Using FLEUR with PBE, minimum direct gaps were calculated for 15 crystals that contain nitrogen. The table gives the results. Geometries come from an earlier relaxation with r2SCAN. The column for mean atomic mass is taken from the formula of each crystal.

```
crystal,structure,minimum direct gap (eV),mean atomic mass (u)
Y3AlInN5,Cm,1.98,47.9
InB2PN2,P3m1,0.39,32.6
Y3Sc2AlN6,Cm,0.55,39.0
Al3P2N,P3m1,0.18,26.2
Sc3AlInN5,Cm,1.46,34.7
AlGaBN3,P3m1,3.36,24.9
YSc3InN5,Imm2,0.73,40.9
ScAlN2,P4/nmm,0.26,25.0
Sc4InN5,Immm,0.83,36.5
Sc3GaN4,P4/mmm,0.25,32.6
Sc4AlN5,Immm,0.81,27.7
YSc2AlN4,Pmm2,0.35,32.7
Y3Sc2InN6,Cm,0.64,46.3
BN,zinc blende,8.83,12.4
GaB2PN2,P3m1,1.26,25.1
```

Within this set, the minimum direct gap cannot be read off from the mean atomic mass. Averaged over the 4 crystals that contain boron, the minimum direct gap is 3.46 eV, against 0.73 eV for the rest.

Not all of these crystals are known to be makeable. The calculations do not tell, and some exist only on paper.